Calculations with RPBE in GPAW provided the density of states near the Fermi level, work function and maximum atomic spin moment of 13 films with (110) faces, which are listed in the table below. The crystal structures used in these calculations had previously been relaxed with PBEsol.

```
crystal             crystal structure                     film  DOS within 0.2 eV of the Fermi level (states/eV per atom)  work function (eV)  max. spin moment of an atom (μB)
BaMnAu2(110)                   P4/mmm                    9.7 Å                                                        0.7               2.418                             4.060
Ti2In3N5(110)                       –   8 Å, Ti at the surface                                                        0.5               3.259                             0.412
TiAu(110)                        Pmma                    6.1 Å                                                        1.0               3.843                             0.862
ScTaFeRu(110)                    P4mm                    8.7 Å                                                        0.8               4.164                             0.910
Fe3Sn(110)                      Fm-3m                    6.3 Å                                                        0.9               4.170                             2.508
ZnCo2Sn(110)                   P4/mmm                    4.3 Å                                                        1.3               4.285                             1.363
Ti2W3(110)                          –  11 Å, Ti at the surface                                                        1.1               4.294                             0.239
FeCu(110)                      P4/mmm                    5.2 Å                                                        1.0               4.309                             2.862
FePd(110)                      P4/mmm                    9.4 Å                                                        0.9               4.395                             3.082
VPtSi(110)                          –   8 Å, Si at the surface                                                        0.7               4.413                             1.700
Co3Cu2Si4(110)                      –  11 Å, Cu at the surface                                                        0.6               4.444                             0.360
Mn2FeCuPd2Si2(110)                  –   8 Å, Cu at the surface                                                        0.5               4.450                             3.856
AlFeCo2(110)                        –   8 Å, Fe at the surface                                                        0.8               4.801                             2.801
```

No clear trend connects the maximum atomic spin moment with the work function among these crystals.